Using the unnamed code with PBEsol, we computed the density, minimum direct gap and effective electron mass for a set of 9 crystals of space group P1, listed in the table that follows. The mean atomic mass in the table is not a calculated result but follows directly from each formula.

```
crystal        density (g/cm³)  minimum direct gap (eV)  mean atomic mass (u)  electron mass (mₑ)
Ge2PbTe2Se                 6.9                     0.58                114.44               0.272
ZnBe2Cd3Se6                5.4                     1.26                 74.54               0.120
Al2Ga3InAs4P2              4.5                     0.99                 61.63               0.079
Al2GaInSbP3                4.0                     0.66                 56.65               0.135
Si3GeAs4SeO                4.0                     0.67                 55.15               0.550
ScAlGa4In2S12              3.9                     1.19                 48.26               0.214
Al2GaInS5O                 3.7                     1.47                 41.48               0.203
ScAlGa2O6                  4.7                     3.23                 30.74               0.346
Si3CO8                     2.2                     5.85                 18.69               0.586
```

At the top of the range, the minimum direct gap of Si3CO8 is largest, at 5.85 eV. At the bottom sits Ge2PbTe2Se, with 0.58 eV. The mean atomic mass and the minimum direct gap pull in opposite directions. A higher mean atomic mass usually means a smaller minimum direct gap. An exception to this trend shows up with ZnBe2Cd3Se6 and Si3GeAs4SeO. Although ZnBe2Cd3Se6 has the higher mean atomic mass of the two (74.54 u against 55.15 u), its minimum direct gap is larger, at 1.26 eV against 0.67 eV. For the 4 entries that contain oxygen, the mean minimum direct gap comes to 2.80 eV, while the remaining crystals average 0.94 eV. These results don't show which of the crystals can be made in practice, and a few of them exist only on paper.